# Distance to the site's neighbours and density of states near the Fermi level of point defects in crystals that contain tin

Using the unnamed code with PBEsol, the distance to the site's neighbours and density of states near the Fermi level were calculated for 18 point defects in crystals that contain tin, and the results are collected in the table below.

```
crystal    crystal structure                                           defect  mean distance to neighbours (Å)  DOS within 0.4 eV of the Fermi level (states/eV per atom)
Ba5Sn3                I4/mcm                       As-doped, cell of 32 atoms                            3.555                                                       0.62
NbSn2                   Fddd                                         4.17% Sb                            3.352                                                       0.52
Zr2Hf3Sn                Pmm2                        Y-doped, cell of 24 atoms                            3.165                                                       0.96
HfSn2                 P6_222                                         16.7% Ti                            3.056                                                       0.44
ZrTiSn2               Pmn2_1                       Pb-doped, cell of 32 atoms                            3.029                                                       0.54
Au5Sn                    R32                       Na-doped, cell of 24 atoms                            2.917                                                       0.27
Ti2Sn               P6_3/mmc                                         12.5% Sb                            2.899                                                       0.95
AuSn               NiAs type                                         6.25% Ga                            2.842                                                       0.37
Co2AuSn                 Pmmm  12.5% In, +1% biaxial strain in the (100) plane                            2.746                                                       1.07
Ge11Sn5                 Pmm2                       Sb-doped, cell of 32 atoms                            2.689                                                       0.13
Cu5Au3Sn8               P2/m                                         12.5% Ga                            2.681                                                       0.34
GeSn                    P3m1                       As-doped, cell of 24 atoms                            2.648                                                       0.20
Sn                   diamond                       Li-doped, cell of 32 atoms                            2.617                                                       0.29
Ni3Au3Sn2               R-3m                                         16.7% Zn                            2.609                                                       0.46
Si3Sn                   R-3m                       In-doped, cell of 32 atoms                            2.531                                                       0.10
GeSn3C2                 P3m1                                            25% N                            2.233                                                       0.25
Sr2RuSnO6               I4/m                       Ga-doped, cell of 40 atoms                            1.993                                                       0.33
Si2Ge2SnC                 Cm                        N-doped, cell of 36 atoms                            1.887                                                       0.18
```

Among these crystals, the distance to the site's neighbours is largest for As-doped Ba5Sn3 (3.555 Å) and smallest for N-doped Si2Ge2SnC (1.887 Å). The density of states near the Fermi level and the distance to the site's neighbours seem to follow each other: in most cases, a crystal with a higher density of states near the Fermi level also has a larger distance to the site's neighbours. Ni3Au3Sn2 with 16.7% Zn departs from this tendency: its density of states near the Fermi level is higher than that of Na-doped Au5Sn (0.46 states/eV per atom against 0.27 states/eV per atom), yet its distance to the site's neighbours is smaller (2.609 Å against 2.917 Å). Taking only the 4 crystals that contain germanium, the mean distance to the site's neighbours comes out as 2.364 Å, compared with 2.857 Å for the remaining ones.